**Calculated maximum zone-centre phonon frequency without LO shift and volume per atom of crystals of the CsCl type**

PW91 calculations in Quantum ESPRESSO give the maximum zone-centre phonon frequency without LO shift and volume per atom shown below for 7 crystals of the CsCl type.

<table>
<tr><th>crystal</th><th>max. phonon at Γ, no LO shift (cm⁻¹)</th><th>volume per atom (Å³)</th></tr>
<tr><td>MgAg</td><td>280.6</td><td>18.5</td></tr>
<tr><td>LiAg</td><td>328.4</td><td>16.0</td></tr>
<tr><td>CdAg</td><td>141.3</td><td>19.3</td></tr>
<tr><td>SrTl</td><td>85.9</td><td>34.4</td></tr>
<tr><td>ScRu</td><td>216.1</td><td>16.5</td></tr>
<tr><td>CaCd</td><td>164.1</td><td>28.2</td></tr>
<tr><td>ScAg</td><td>166.5</td><td>20.2</td></tr>
</table>

Crystals whose maximum zone-centre phonon frequency without LO shift is higher tend to have a smaller volume per atom. An exception: MgAg has the higher maximum zone-centre phonon frequency without LO shift (280.6 cm⁻¹ against 216.1 cm⁻¹ for ScRu) but a larger volume per atom (18.5 Å³ against 16.5 Å³).